# Computed values of Young's modulus and Debye temperature for crystals of space group Fm-3m

Calculated values of the Young's modulus and Debye temperature are given below for 8 crystals of space group Fm-3m. They were obtained with PET-OMat-S, using UPET 0.3.1. It should be borne in mind that the mean atomic mass is determined by the chemical formula alone and was not calculated.

| crystal | Young's modulus (GPa) | mean atomic mass (u) | elastic Debye temperature (K) |
|---|---|---|---|
| LaGdB12 | 235.7 | 30.42 | 662 |
| Sr2GaBiO6 | 176.4 | 54.99 | 448 |
| Sr2PdWO6 | 135.2 | 56.15 | 382 |
| MnNi6Pt | 236.4 | 75.27 | 427 |
| AlPd7 | 115.2 | 96.49 | 270 |
| Ta8Si7C | 134.2 | 103.51 | 286 |
| Pd7Sb | 104.8 | 108.34 | 245 |
| Au7W | 49.7 | 195.33 | 126 |

- In general, a higher Debye temperature is accompanied by a lower mean atomic mass, although the relation is not strict.
- The tendency does not hold for MnNi6Pt and Sr2PdWO6. Here MnNi6Pt has the higher Debye temperature (427 K, against 382 K for Sr2PdWO6), but its mean atomic mass, 75.27 u, is higher than the 56.15 u found for Sr2PdWO6.
- The highest Debye temperature in the table is found for LaGdB12 (662 K), and the lowest Debye temperature for Au7W (126 K).